This data set holds 8 films that contain scandium with their surface energy and mean nearest-neighbour distance, all calculated with PET-MAD-S 1.6 using UPET.

<table>
<tr><th>crystal</th><th>crystal structure</th><th>film</th><th>surface energy (J/m²)</th><th>mean nearest-neighbour distance (Å)</th></tr>
<tr><td>Cs2ScInF6(110)</td><td>Fm-3m</td><td>13.4 Å</td><td>0.14</td><td>2.247</td></tr>
<tr><td>YScAs2(110)</td><td>P4/mmm</td><td>8.4 Å</td><td>0.74</td><td>2.774</td></tr>
<tr><td>Sc2AlIn2N5(010)</td><td>Imm2</td><td>6.9 Å</td><td>1.08</td><td>2.181</td></tr>
<tr><td>YSc2InN4(100)</td><td>I-4m2</td><td>11.5 Å</td><td>1.15</td><td>2.236</td></tr>
<tr><td>Sc2InN3(010)</td><td>Immm</td><td>6.8 Å</td><td>1.23</td><td>2.233</td></tr>
<tr><td>ScCd(110)</td><td>CsCl type</td><td>7.4 Å</td><td>1.25</td><td>3.028</td></tr>
<tr><td>ScRu(110)</td><td>CsCl type</td><td>13.6 Å</td><td>2.14</td><td>2.720</td></tr>
<tr><td>Sc2AlIn3N6(010)</td><td>C2/m</td><td>4.8 Å</td><td>2.25</td><td>2.113</td></tr>
</table>

The surface energy ranged from 0.14 J/m² for Cs2ScInF6(110) to 2.25 J/m² for Sc2AlIn3N6(010). Across these crystals, the mean nearest-neighbour distance and the surface energy varied without any clear relation to each other. The mean nearest-neighbour distance was about the same for Cs2ScInF6(110) (2.247 Å) and Sc2InN3(010) (2.233 Å), while the surface energy was not: 0.14 J/m² for Cs2ScInF6(110), 1.23 J/m² for Sc2InN3(010).